## Work function, density of states near the Fermi level and maximum atomic spin moment across films that contain iron

For 17 films that contain iron, the table gives work function, density of states near the Fermi level and maximum atomic spin moment. Everything in it was computed with LDA in GPAW. The atomic positions and cells were relaxed with PBE first, and the calculations here were run on those structures.

| crystal | crystal structure | film | work function (eV) | DOS within 0.2 eV of the Fermi level (states/eV per atom) | max. spin moment of an atom (μB) |
|---|---|---|---|---|---|
| FeRu(110) | – | 8 Å, Ru at the surface | 5.545 | 1.39 | 2.385 |
| FeCo2(0001) | – | 12 Å, Co at the surface | 5.306 | 1.38 | 2.346 |
| FeCoN(100) | Pmn2_1 | 4.2 Å | 4.332 | 1.25 | 2.121 |
| FeSe(10-10) | wurtzite | 13.5 Å | 5.221 | 1.22 | 2.709 |
| FeCo2Pt(110) | – | 8 Å, Pt at the surface | 5.668 | 1.18 | 2.674 |
| Fe3Si2Pb(10-10) | – | 7 Å, Pb at the surface | 4.516 | 1.16 | 1.565 |
| FeW3(111) | – | 7 Å, Fe at the surface | 4.671 | 1.09 | 2.112 |
| AlFe(110) | CsCl type | 10.2 Å | 4.742 | 1.07 | 1.763 |
| FeGe(10-10) | P6/mmm | 15.7 Å | 4.687 | 0.95 | 1.638 |
| Ta5Fe4Ni6(110) | – | 11 Å, Fe at the surface | 5.211 | 0.94 | 1.808 |
| FeCo2Si(110) | Heusler | 6.0 Å | 4.760 | 0.91 | 2.753 |
| FeCo(110) | CsCl type | 6.0 Å | 4.308 | 0.89 | 2.744 |
| Fe3CoB2(110) | Fmm2 | 7.2 Å | 4.412 | 0.85 | 2.515 |
| KFeSe2(001) | C2/c | 7.8 Å | 4.546 | 0.82 | 2.162 |
| FeCu3(110) | P4/mmm | 5.4 Å | 4.503 | 0.76 | 2.758 |
| AlFeCo2(110) | – | 8 Å, Al at the surface | 4.895 | 0.74 | 2.553 |
| Fe3Ge(111) | Cu3Au type | 10.5 Å | 4.978 | 0.72 | 2.213 |

Of all the crystals listed, FeCu3(110) has the largest maximum atomic spin moment and Fe3Si2Pb(10-10) the smallest maximum atomic spin moment: 2.758 μB and 1.565 μB, respectively. As far as this table goes, the maximum atomic spin moment doesn't follow the density of states near the Fermi level in any consistent way.

The 7 crystals that contain cobalt have a mean maximum atomic spin moment of 2.529 μB. The rest come to 2.111 μB. A similar density of states near the Fermi level doesn't mean a similar maximum atomic spin moment here. FeCo2Pt(110) and Fe3Si2Pb(10-10) have 1.18 states/eV per atom and 1.16 states/eV per atom, but 2.674 μB and 1.565 μB.